Calculated electron affinity and ionisation energy for films with (110) faces

Entries: 9 films with (110) faces. For each, electron affinity and ionisation energy as calculated with optB88-vdW (CP2K 2026.2). Before the runs, all structures had been relaxed with PBEsol.

| crystal | crystal structure | film | electron affinity (eV) | ionisation energy (eV) |
|---|---|---|---|---|
| ZrSnS4(110) | Imma | 7.7 Å | 5.521 | 6.39 |
| SrSnS2(110) | – | 8 Å, Sn at the surface | 4.354 | 5.40 |
| PdSe2(110) | Pa-3 | 4.5 Å | 5.149 | 5.21 |
| SrCaS2(110) | – | 8 Å, Ca at the surface | 2.604 | 4.89 |
| SiGe(110) | zinc blende | 7.8 Å, H-capped | 3.380 | 4.86 |
| SrS(110) | – | 8 Å, Sr at the surface | 2.255 | 4.40 |
| InBi(110) | zinc blende | 9.5 Å | 4.028 | 4.26 |
| BaSrS2(110) | – | 8 Å, Ba at the surface | 1.864 | 3.78 |
| LuNiSb(110) | half-Heusler | 4.4 Å | 3.440 | 3.59 |

Range of ionisation energy: from 3.59 eV for LuNiSb(110) to 6.39 eV for ZrSnS4(110). In most rows a larger electron affinity goes with a higher ionisation energy. Exception: InBi(110) has the larger electron affinity (4.028 eV vs 2.604 eV for SrCaS2(110)), but its ionisation energy is lower (4.26 eV vs 4.89 eV).